Densities across crystals of space group P6_3/mmc

Below are BLYP+D4 values of densities for 8 crystals of space group P6_3/mmc, obtained with VASP. Mean atomic masses are taken from the formulas rather than computed.

```
crystal  density (g/cm³)  mean atomic mass (u)
Re                 20.60                 186.2
Re2C               18.05                 128.1
MoTe2               7.69                 117.0
MoSe2               6.88                  84.6
Ge                  5.09                  72.6
Co                  9.12                  58.9
BN                  2.40                  12.4
C                   3.51                  12.0
```

A higher density tends to go with a higher mean atomic mass. Compared with MoSe2, Co has a higher density, 9.12 g/cm³ against 6.88 g/cm³, but a lower mean atomic mass, 58.9 u against 84.6 u. MoSe2 has heavier atoms than Co, yet a lower density. The reason is its volume per atom of 20.42 Å³, compared with 10.73 Å³.